The following table collects the maximum shift of a host atom and defect formation energy for 12 point defects in crystals that contain copper. Every entry comes from a calculation with PBEsol in VASP 6.6.1.

| crystal | crystal structure | defect | max. shift of a host atom (Å) | defect formation energy (eV) |
|---|---|---|---|---|
| ScInCu2O4 | P-3m1 | In vacancy, cell of 31 atoms | 0.30 | 6.04 |
| Ga2InCuO4 | P-6m2 | O vacancy (next to 3 Ga and 1 In), cell of 31 atoms | 0.52 | 4.46 |
| AlGaCu2Se4 | I-4 | Se vacancy, cell of 31 atoms | 0.70 | 2.81 |
| ZrCuSi2 | P4/nmm | Si vacancy (4-fold site), cell of 31 atoms | 0.07 | 2.52 |
| LuCu5 | I-4m2 | Lu vacancy, −2% biaxial strain in the (001) plane, cell of 23 atoms | 0.06 | 2.45 |
| Cu4BN2Cl | P4/mmm | Cl-on-N antisite, cell of 32 atoms | 0.56 | 2.08 |
| MgCu2 | cubic Laves | Cu vacancy, cell of 23 atoms | 0.05 | 1.25 |
| Cu | hcp | Cu vacancy, cell of 35 atoms | 0.03 | 1.12 |
| Al6Cu2Ru | P-3m1 | Al-on-Cu antisite, cell of 36 atoms | 0.23 | 0.80 |
| CuAsS | Pnma | Cu-on-As antisite, cell of 24 atoms | 0.19 | 0.78 |
| ZnNiCu2 | P4/mmm | Cu-on-Zn antisite, −1.6% biaxial strain in the (001) plane, cell of 32 atoms | 0.02 | 0.52 |
| AlCuO2 | P6_3/mmc | Al-on-Cu antisite, cell of 32 atoms | 0.03 | −0.49 |

In most rows, the maximum shift of a host atom is larger when the defect formation energy is higher. This is a tendency rather than a strict rule. A departure from this is found for the Lu vacancy in LuCu5 and the Al-on-Cu antisite in Al6Cu2Ru. Although the defect formation energy of the Lu vacancy in LuCu5 is higher (2.45 eV versus 0.80 eV), its maximum shift of a host atom is smaller (0.06 Å versus 0.23 Å). A further exception is found with the Cu vacancy in MgCu2 and the Cu-on-As antisite in CuAsS. Of the two, the Cu vacancy in MgCu2 has the higher defect formation energy, 1.25 eV compared with 0.78 eV for the Cu-on-As antisite in CuAsS, but its maximum shift of a host atom is smaller, at 0.05 Å against 0.19 Å. Reading down the maximum shift of a host atom column, the Se vacancy in AlGaCu2Se4 has the largest value at 0.70 Å, and the Cu-on-Zn antisite in ZnNiCu2 has the smallest at 0.02 Å.